Computed maximum gap near the Fermi level, change in volume per atom and distance to the site's neighbours: point defects in crystals that contain boron

We calculated the maximum gap near the Fermi level, change in volume per atom and distance to the site's neighbours for 10 point defects in crystals that contain boron and collected the results in the table below. The method was PBEsol, and the program was the unnamed code.

| crystal | crystal structure | defect | max. gap near the Fermi level (eV) | change in volume (%) | mean distance to neighbours (Å) |
|---|---|---|---|---|---|
| BP | wurtzite | 2.78% Sn | 0.8 | 2.48 | 2.338 |
| AlAg2BS4 | I-4 | In-doped, cell of 40 atoms | 1.8 | 3.99 | 2.435 |
| CrBO3 | R-3c | Co-doped, cell of 40 atoms | 0.6 | -1.28 | 1.939 |
| BN | wurtzite | Se-doped, cell of 48 atoms | 1.6 | 5.27 | 1.976 |
| CuBC4N4 | P-43m | Ag-doped, cell of 40 atoms | 3.3 | 4.17 | 2.170 |
| Sr2MgB2S6 | C2/m | P-doped, cell of 33 atoms | 0.5 | 0.95 | 1.827 |
| CuBSe2 | I-42d | Zn-doped, cell of 40 atoms | 1.3 | 0.74 | 2.423 |
| CuBS2 | I-42d | 25% Zn | 1.4 | 1.28 | 2.298 |
| InAg2BSe4 | I-4 | Tl-doped, cell of 32 atoms | 0.3 | 0.64 | 2.685 |
| AlGa3InBP6 | P1 | Ge-doped, cell of 48 atoms | 0.9 | 0.45 | 2.422 |

We also compared the change in volume per atom with the distance to the site's neighbours, but in this table the two showed no clear relation.